The net spin moments per atom of crystals of space group R-3m that contain carbon

Calculations with PBE+U in VASP give the net spin moments per atom of the 11 crystals of space group R-3m that contain carbon listed in the table below. Unlike the other columns, the mean atomic mass is not calculated but follows from the formula alone.

<table>
<tr><th>crystal</th><th>mean atomic mass (u)</th><th>net moment per atom (μB)</th></tr>
<tr><td>SrNiC2O6</td><td>26.6</td><td>0.00</td></tr>
<tr><td>EuFe6Co6C6</td><td>48.0</td><td>0.04</td></tr>
<tr><td>EuCo12C6</td><td>49.0</td><td>0.13</td></tr>
<tr><td>GdCo12C6</td><td>49.3</td><td>0.24</td></tr>
<tr><td>Eu2Mn15Ga2C3</td><td>59.2</td><td>0.28</td></tr>
<tr><td>EuOs12C6</td><td>131.9</td><td>0.36</td></tr>
<tr><td>Gd2Y2Fe3C6</td><td>56.3</td><td>0.62</td></tr>
<tr><td>Eu2Al2Fe15C3</td><td>56.0</td><td>0.69</td></tr>
<tr><td>Gd2Mn17C3</td><td>58.4</td><td>0.84</td></tr>
<tr><td>Eu3Pt7C2</td><td>153.8</td><td>1.76</td></tr>
<tr><td>Eu3Pd7C2</td><td>102.1</td><td>1.77</td></tr>
</table>

On the whole, the mean atomic mass is higher where the net spin moment per atom is larger. This is a tendency, not a strict law. Exceptions exist, and Eu2Al2Fe15C3 and Eu2Mn15Ga2C3 provide one. Although Eu2Al2Fe15C3 has the larger net spin moment per atom of the two, 0.69 μB against 0.28 μB, its mean atomic mass of 56.0 u is lower than that of Eu2Mn15Ga2C3, 59.2 u.